**On the maximum shift of a host atom and gap between filled and empty levels of point defects in crystals that contain selenium**

For 9 point defects in crystals that contain selenium, the maximum shift of a host atom and gap between filled and empty levels were calculated with r2SCAN+D3(BJ) using VASP, and the results are given in the following table.

```
crystal     crystal structure                                            defect  max. shift of a host atom (Å)  gap between filled and empty levels (eV)
ZrHfSeS3                 P3m1                  O interstitial, cell of 25 atoms                          0.943                                      0.86
TiSnSeS3                 P3m1                  O interstitial, cell of 37 atoms                          0.682                                      0.33
Ga2TeSe                P6_3mc                      Se vacancy, cell of 31 atoms                          0.530                                      0.32
WTeSe                  P6_3mc                       W vacancy, cell of 23 atoms                          0.368                                      0.00
InSe                      R3m        Se vacancy (site 2 of 2), cell of 27 atoms                          0.363                                      0.85
GaInSe2                  P3m1        Se vacancy (site 1 of 6), cell of 35 atoms                          0.290                                      0.45
In4Se3S                  P3m1        Se vacancy (site 3 of 3), cell of 31 atoms                          0.253                                      0.63
W2Mo2Se3S5               P3m1        Mo vacancy (site 2 of 2), cell of 35 atoms                          0.183                                      0.00
Mo4TeSeS6                  Cm  Se-on-S antisite (site 4 of 6), cell of 24 atoms                          0.027                                      0.67
```

The maximum shift of a host atom ranged from 0.027 Å for the Se-on-S antisite in Mo4TeSeS6 to 0.943 Å for the O interstitial in ZrHfSeS3. Across these crystals, the gap between filled and empty levels varied without any evident pattern with respect to the maximum shift of a host atom.